A look at the density and mean nearest-neighbour distance of crystals that contain aluminium

What follows is a table of density and mean nearest-neighbour distance for 10 crystals that contain aluminium, all of it calculated with GFN1-xTB in tblite.

<table>
<tr><th>crystal</th><th>structure</th><th>density (g/cm³)</th><th>mean nearest-neighbour distance (Å)</th></tr>
<tr><td>ScAl2GaP4</td><td>Pm</td><td>2.84</td><td>2.370</td></tr>
<tr><td>AlGa2In3As3P3</td><td>P31c</td><td>4.76</td><td>2.452</td></tr>
<tr><td>Al2AsP</td><td>R3m</td><td>3.10</td><td>2.385</td></tr>
<tr><td>AlGaIn2As4</td><td>R3m</td><td>5.29</td><td>2.494</td></tr>
<tr><td>AlGa2In3P6</td><td>C222</td><td>4.03</td><td>2.443</td></tr>
<tr><td>AlGaAsP</td><td>Fmm2</td><td>3.79</td><td>2.405</td></tr>
<tr><td>Al4GaAs4P</td><td>I-4</td><td>3.84</td><td>2.399</td></tr>
<tr><td>GaAl3As4</td><td>P-43m</td><td>4.21</td><td>2.427</td></tr>
<tr><td>Al3BAs4</td><td>Amm2</td><td>4.18</td><td>2.259</td></tr>
<tr><td>Al2In2AsP3</td><td>Amm2</td><td>3.95</td><td>2.430</td></tr>
</table>

Crystals with a higher density mostly turn out to have a larger mean nearest-neighbour distance as well. The rule does not hold for Al3BAs4 compared with AlGaAsP. Its density is higher (4.18 g/cm³ versus 3.79 g/cm³), but its mean nearest-neighbour distance is smaller (2.259 Å versus 2.405 Å).